We calculated the volume per atom and density of 8 crystals that contain gadolinium at the PET-OMat-S level with UPET. The values are listed in the table below. Unlike the other columns, the mean atomic mass is obtained from the formula alone and not from the calculations.

<table>
<tr><th>crystal</th><th>mean atomic mass (u)</th><th>volume per atom (Å³)</th><th>density (g/cm³)</th></tr>
<tr><td>GdMn2Ge2 (I4/mmm)</td><td>82</td><td>16.894</td><td>8.11</td></tr>
<tr><td>GdCdHgPt (F-43m)</td><td>166</td><td>21.921</td><td>12.60</td></tr>
<tr><td>GdScSb4 (Amm2)</td><td>115</td><td>26.221</td><td>7.27</td></tr>
<tr><td>GdNbO4 (I4_1/a)</td><td>52</td><td>13.248</td><td>6.56</td></tr>
<tr><td>GdMgIr4 (F-43m)</td><td>158</td><td>17.531</td><td>15.00</td></tr>
<tr><td>Gd2TiCoO6 (Fm-3m)</td><td>52</td><td>11.476</td><td>7.49</td></tr>
<tr><td>GdInCuO4 (I4mm)</td><td>57</td><td>12.493</td><td>7.59</td></tr>
<tr><td>GdMg (CsCl type)</td><td>91</td><td>28.195</td><td>5.35</td></tr>
</table>

The values of volume per atom span the interval between 11.476 Å³, for Gd2TiCoO6, and 28.195 Å³, for GdMg. Crystals with a larger volume per atom generally also have a higher mean atomic mass, although the trend is not without exceptions. GdMg and GdCdHgPt depart from this trend: GdMg has the larger volume per atom (28.195 Å³ against 21.921 Å³), yet its mean atomic mass is lower (91 u against 166 u). The 3 crystals that contain oxygen have a mean volume per atom of 12.406 Å³, compared with 22.152 Å³ for the remainder. It should be borne in mind that these calculations give no indication of whether every crystal listed can be synthesised. Some are known only as hypothetical structures.